The following table holds results for 15 crystals of space group P-43m that contain nitrogen, namely their volume per atom and density. These were computed with PET-MAD-S 1.6 in UPET 0.3.1. Unlike the other columns, the mean atomic mass needs no calculation, since it is fixed by the formula alone.

```
crystal  mean atomic mass (u)  volume per atom (Å³)  density (g/cm³)
Sc3InN4                  38.2                14.798             4.29
In4Sb3N                 104.8                28.892             6.02
Sc3AlN4                  27.2                13.371             3.38
ScAl3N4                  22.7                11.408             3.31
Al3InN4                  31.5                11.585             4.51
LiZnN                    28.8                10.014             4.77
B4PN3                    14.5                 7.431             3.25
Al3BN4                   18.5                 9.184             3.34
Y3GaN4                   49.1                16.379             4.97
InB3N4                   25.4                 8.049             5.24
Ti3AlN4                  28.3                11.653             4.04
Y3AlN4                   43.7                16.029             4.53
Cu4SnN4                  47.7                11.701             6.76
GaAl3N4                  25.8                10.675             4.02
Al4PN3                   22.6                12.604             2.98
```

At 28.892 Å³, the volume per atom of In4Sb3N is the largest in this set, while B4PN3 has the smallest volume per atom, 7.431 Å³. Across most of the table, the crystals with a larger volume per atom are also the ones with a higher mean atomic mass. One exception is Al4PN3 compared with LiZnN: its volume per atom is larger, 12.604 Å³ against 10.014 Å³, but its mean atomic mass of 22.6 u is lower than the 28.8 u of LiZnN. If only the 3 crystals that contain boron are considered, the mean volume per atom is 8.221 Å³. The remaining crystals give a mean of 14.092 Å³.